Results for crystals of space group R3: band gaps

Here we have 12 crystals of space group R3. Their band gaps were computed with PBEsol, using VASP. The crystal structures had been relaxed beforehand, using PBE. Unlike the other columns, the mean atomic mass needs no calculation, since the formula fixes it.

| crystal | mean atomic mass (u) | band gap (eV) |
|---|---|---|
| Pt4SiGe3 | 128.3 | 0.00 |
| AlGaIn2Se6 | 80.0 | 0.00 |
| Co3PtSi3Ge | 66.1 | 0.00 |
| Mn3FeGe4 | 63.9 | 0.00 |
| GaIn3O6 | 51.0 | 1.07 |
| Co4Si3Ge | 49.1 | 0.00 |
| Sc3BiO6 | 44.0 | 3.02 |
| Li2WSnO6 | 41.2 | 2.53 |
| Li2NbBiO6 | 41.2 | 1.32 |
| YGa3O6 | 39.4 | 2.58 |
| KNaNb2O6 | 34.4 | 2.39 |
| Al3GaO6 | 24.7 | 4.48 |

If you compare crystals two at a time, the one with the larger band gap mostly has the lower mean atomic mass. The tendency does not hold for Sc3BiO6 compared with KNaNb2O6. Although the band gap of Sc3BiO6 is larger, at 3.02 eV against 2.39 eV, its mean atomic mass of 44.0 u is higher than the 34.4 u of KNaNb2O6. Taking the 7 crystals that contain oxygen on their own gives a mean band gap of 2.48 eV, against 0.00 eV for the others.